Results for crystals of four elements: elastic constant C44, bulk modulus, elastic constant C11 and volume per atom

The table lists the elastic constant C44, bulk modulus, elastic constant C11 and volume per atom of 9 crystals of four elements, calculated with PET-OMAD-S in UPET.

```
crystal       structure  C44 (GPa)  bulk modulus (GPa)  C11 (GPa)  volume per atom (Å³)
CdSnTeSe           P3m1         12                32.7         53                32.924
Al4In3Sb4As3        R3m         21                51.1         89                28.644
In3CuSb2S2        P-4m2         24                52.8         91                26.993
Li4Al2CdPd          R3m         24                55.9        111                15.062
Mg2ZnAsP           P3m1         26                64.7        122                18.879
Al2Ga2SbP3         P3m1         29                69.0        114                22.189
Si4Ge2SnC3         P3m1         59               118.2        188                15.232
Li2MoSnO6            R3         94               123.8        217                10.377
Hf4Ta5MoSi6          P3         59               175.8        310                16.419
```

On the whole, the elastic constant C44 and the volume per atom moved in opposite directions: crystals whose elastic constant C44 was higher mostly had a smaller volume per atom. An exception was Al2Ga2SbP3, whose elastic constant C44 of 29 GPa exceeded the 24 GPa of Li4Al2CdPd, while its volume per atom of 22.189 Å³ was larger than the 15.062 Å³ of Li4Al2CdPd. Among these crystals, the volume per atom reached its maximum of 32.924 Å³ for CdSnTeSe and its minimum of 10.377 Å³ for Li2MoSnO6.